Calculated density of states near the Fermi level and volume per atom of crystals of space group P2_1

The table below lists the density of states near the Fermi level and volume per atom of 16 crystals of space group P2_1, all calculated with PBE in the unnamed plane-wave code.

| crystal | DOS within 0.2 eV of the Fermi level (states/eV per atom) | volume per atom (Å³) |
|---|---|---|
| Mn2AlAs | 0.57 | 13.4 |
| InCo2Sb | 0.94 | 16.7 |
| CrAlCoSb | 0.67 | 15.1 |
| Pd2SiGe | 0.31 | 15.8 |
| MnCrAlSb | 0.72 | 15.3 |
| InNi2Sb | 0.47 | 17.2 |
| CrCoSi2 | 0.73 | 11.6 |
| Mn2AlP | 0.56 | 11.9 |
| Mn2AlSb | 0.51 | 15.2 |
| CoPtSiGe | 0.39 | 14.1 |
| CrAlCuSb | 0.55 | 15.9 |
| MnFeGe2 | 0.70 | 13.1 |
| CoNiSi2 | 0.42 | 11.1 |
| Mn2SiGe | 0.69 | 12.2 |
| CoNiSiGe | 0.47 | 11.9 |
| Mo2SiGe | 0.70 | 15.1 |

Setting the density of states near the Fermi level against the volume per atom, we find no consistent pattern in these crystals. The series Mn2AlP 11.9 Å³, Mn2AlAs 13.4 Å³, Mn2AlSb 15.2 Å³ shows the volume per atom growing steadily as one element is replaced by the next one down its group.